## Table of crystals of space group P4/nmm that contain nitrogen with densities of states near the Fermi level

For 8 crystals of space group P4/nmm that contain nitrogen I ran PBEsol calculations in FLEUR MaX-R8.1. The table gives the resulting densities of states near the Fermi level. I relaxed all crystal structures with PBE before these calculations. I took the mean atomic mass from the formula, not from the calculations.

```
crystal  mean atomic mass (u)  DOS within 0.2 eV of the Fermi level (states/eV per atom)
HfTiN2                  63.59                                                      0.395
TaVN                    81.97                                                      0.487
CrWN                    83.28                                                      0.531
ZrHfN2                  74.43                                                      0.311
TaNbN                   95.95                                                      0.597
HfTaN2                  96.86                                                      0.358
NbCrN                   52.97                                                      0.391
Nb2CN                   52.96                                                      0.429
```

There is no obvious link between the mean atomic mass and the density of states near the Fermi level in these data. The mean atomic mass hardly differs between TaNbN (95.95 u) and HfTaN2 (96.86 u). The density of states near the Fermi level does: 0.597 states/eV per atom against 0.358 states/eV per atom.

The 3 crystals that contain hafnium have a mean density of states near the Fermi level of 0.355 states/eV per atom. The others average 0.487 states/eV per atom. The density of states near the Fermi level ranges from 0.311 states/eV per atom for ZrHfN2 to 0.597 states/eV per atom for TaNbN.